**Molybdenum vacancies: maximum shift of a host atom, outward shift of the neighbours and defect formation energy**

The table below holds calculated values of maximum shift of a host atom, outward shift of the neighbours and defect formation energy for 12 molybdenum vacancies. All of them come from rVV10 runs in the unnamed code.

| crystal | crystal structure | defect | max. shift of a host atom (Å) | mean outward shift of neighbours (Å) | defect formation energy (eV) |
|---|---|---|---|---|---|
| TaWMoS6 | P3m1 | Mo vacancy, cell of 35 atoms | 0.61 | 0.079 | 5.686 |
| Mo2TeSeS2 | P3m1 | Mo vacancy (site 4 of 4), cell of 35 atoms | 0.22 | 0.062 | 4.812 |
| MoSeS | Pnma | Mo vacancy, cell of 23 atoms | 0.55 | 0.031 | 4.865 |
| W2Mo2Se3S5 | P3m1 | Mo vacancy (site 2 of 2), cell of 35 atoms | 0.18 | 0.020 | 5.039 |
| W2Mo2TeS7 | P3m1 | Mo vacancy (site 1 of 2), cell of 35 atoms | 0.35 | 0.019 | 5.475 |
| TiWMo2Te8 | Imm2 | Mo vacancy, cell of 23 atoms | 0.48 | 0.016 | 2.505 |
| WMoSe2S2 | Pm | Mo vacancy (site 2 of 2), cell of 23 atoms | 0.46 | 0.005 | 4.886 |
| MoSe2 | R3m | Mo vacancy, cell of 35 atoms | 0.04 | -0.023 | 3.278 |
| WMo3Te7Se | P3m1 | Mo vacancy (site 1 of 3), cell of 35 atoms | 0.07 | -0.055 | 3.022 |
| V2Mo2Te7Se | P3m1 | Mo vacancy (site 1 of 2), cell of 35 atoms | 0.07 | -0.055 | 3.032 |
| PtMo3Se8 | Pmm2 | Mo vacancy (site 2 of 3), cell of 23 atoms | 0.61 | -0.223 | 2.002 |
| MoO3 | P2_1/m | Mo vacancy, cell of 31 atoms | 1.52 | -0.559 | 2.428 |

A larger outward shift of the neighbours tends to go with a higher defect formation energy. The Mo vacancy in Mo2TeSeS2 breaks the pattern relative to the Mo vacancy in W2Mo2TeS7. Its outward shift of the neighbours is larger (0.062 Å against 0.019 Å), and still its defect formation energy is lower (4.812 eV against 5.475 eV). Of the crystals, 6 contain sulfur. Their mean defect formation energy is 5.127 eV, compared with 2.711 eV for the rest. The Mo vacancy in PtMo3Se8 shows the lowest defect formation energy, 2.002 eV, and the Mo vacancy in TaWMoS6 the highest, 5.686 eV. All defects here are neutral. Their energies assume that atoms are exchanged with the pure elements.